For 14 barium-doped crystals, the change in volume per atom and substitution energy were calculated with MACE-MPA-0, using MACE 0.3.16, and are collected in the following table.

```
crystal,crystal structure,defect,change in volume (%),substitution energy (eV)
KZnP,P6_3/mmc,"Ba-doped, −1% biaxial strain in the (0001) plane, cell of 24 atoms",-0.6,-0.737
SrTl,P4/mmm,"Ba-doped, +2.4% biaxial strain in the (001) plane, cell of 32 atoms",0.6,0.094
La3Ag4Sn4,Immm,"Ba-doped, cell of 33 atoms",1.2,0.646
LaSb,rock salt,"Ba-doped, cell of 32 atoms",1.6,1.149
La4Y2O9,P3m1,"Ba-doped, cell of 45 atoms",1.8,3.080
LaPd2Ge2,I4/mmm,"Ba-doped, cell of 25 atoms",2.1,1.229
LaYAl2O6,R32,"Ba-doped, cell of 40 atoms",2.1,3.353
ThSbTe,P4/nmm,"Ba-doped, cell of 24 atoms",2.1,-0.225
PbF2,fluorite,"Ba-doped, cell of 24 atoms",2.1,-4.364
KAuC2N2,R-3,"Ba-doped, cell of 36 atoms",2.2,-2.076
KCaCO3F,P-6m2,"Ba-doped, cell of 28 atoms",2.6,-2.051
LaNdH6,R-3m,"Ba-doped, cell of 32 atoms",3.9,1.011
La2BiO2,I4/mmm,"Ba-doped, cell of 25 atoms",3.9,1.601
LaNbO4,I4_1/a,"Ba-doped, cell of 24 atoms",4.6,3.393
```

In this table, the change in volume per atom does not follow the substitution energy in any clear way.

The energies listed are for neutral defects, where atoms are exchanged with the pure elements.